# Crystals that contain oxygen: band gap and density

Using PBEsol as implemented in GPAW 26.7.0, we obtain the band gap and density of 15 crystals that contain oxygen, shown in the table.

\begin{tabular}{lrrr}
\hline
crystal & structure & band gap (eV) & density (g/cm³) \\
\hline
Y4As2O3 & P-6m2 & 0.00 & 5.529 \\
Ni2CuO4 & spinel & 0.00 & 6.130 \\
Cd2Sb2O7 & Fd-3m & 0.57 & 7.087 \\
SrCaZr2O6 & P4/mmm & 3.30 & 4.866 \\
PbZrO3 & cubic perovskite & 2.32 & 8.140 \\
Mg4Se3O & Pm-3m & 1.47 & 4.040 \\
BaCdAs2O7 & P-1 & 2.60 & 5.292 \\
LaTaO4 & Cmmm & 2.31 & 7.256 \\
Ba3TiAl2O8 & Cm & 2.34 & 5.203 \\
YAuSO & R3m & 1.28 & 6.913 \\
NbVO4 & Cm & 0.00 & 4.619 \\
GeAsO3 & Fm-3m & 0.60 & 5.632 \\
Sr2TiRuO6 & P4/mmm & 0.00 & 5.907 \\
LaCuO3 & R-3c & 0.00 & 7.302 \\
Y2InCu3O6 & C2/m & 1.88 & 5.477 \\
\hline
\end{tabular}

The highest density belongs to PbZrO3, with 8.140 g/cm³. At the other end, the density of Mg4Se3O is lowest, with 4.040 g/cm³. The band gap and the density show no clear relation in this table.